Calculated defect formation energy and maximum shift of a host atom for point defects in crystals that contain iodine

For 6 point defects in crystals that contain iodine, defect formation energy and maximum shift of a host atom were computed using PBE+D3(BJ) in GPAW, and the results are collected below.

```
crystal    crystal structure                                            defect  defect formation energy (eV)  max. shift of a host atom (Å)
NbSbI4Cl4               Imm2  Nb-on-I antisite (1-fold site), cell of 30 atoms                         1.554                            1.8
MgPb3I8                 P2/m        Pb vacancy (site 2 of 2), cell of 23 atoms                         3.337                            0.2
BiSeI                   Pnma                 Se interstitial, cell of 25 atoms                         1.481                            0.7
YCI                     C2/m                       Y vacancy, cell of 23 atoms                         4.318                            0.2
BiSI                    Pnma                Bi-on-S antisite, cell of 24 atoms                         2.075                            0.3
Sn2I3Br                 P3m1                I-on-Br antisite, cell of 24 atoms                         0.270                            0.1
```

For these entries, maximum shift of a host atom and defect formation energy appear unrelated. The defects are neutral. Their energies are for atoms exchanged with the pure elements.